# Lattice parameter a, density and Fermi velocity of crystals of space group F-43m that contain molybdenum

Here are calculated lattice parameter a, density and Fermi velocity for 10 crystals of space group F-43m that contain molybdenum. The calculations were done with LDA in VASP.

| crystal | a (Å) | density (g/cm³) | mean Fermi velocity (×10⁵ m/s) |
|---|---|---|---|
| NbNiWMo | 6.159 | 12.264 | 2.7 |
| TiNiWMo | 6.065 | 11.502 | 2.7 |
| TiVIrMo | 6.059 | 11.555 | 3.0 |
| AlNiWMo | 6.031 | 11.067 | 3.1 |
| TiIrWMo | 6.176 | 14.655 | 3.7 |
| ZrTiIrMo | 6.322 | 11.230 | 3.7 |
| TiTaIrMo | 6.234 | 14.172 | 4.5 |
| TiNbMo2 | 6.279 | 8.928 | 5.5 |
| NbVMo2 | 6.204 | 9.341 | 6.7 |
| NbWMo2 | 6.304 | 12.425 | 7.3 |

Of all entries, TiIrWMo has the highest density, at 14.655 g/cm³, and TiNbMo2 has the lowest, at 8.928 g/cm³. Knowing the density of a crystal here tells you little about its Fermi velocity.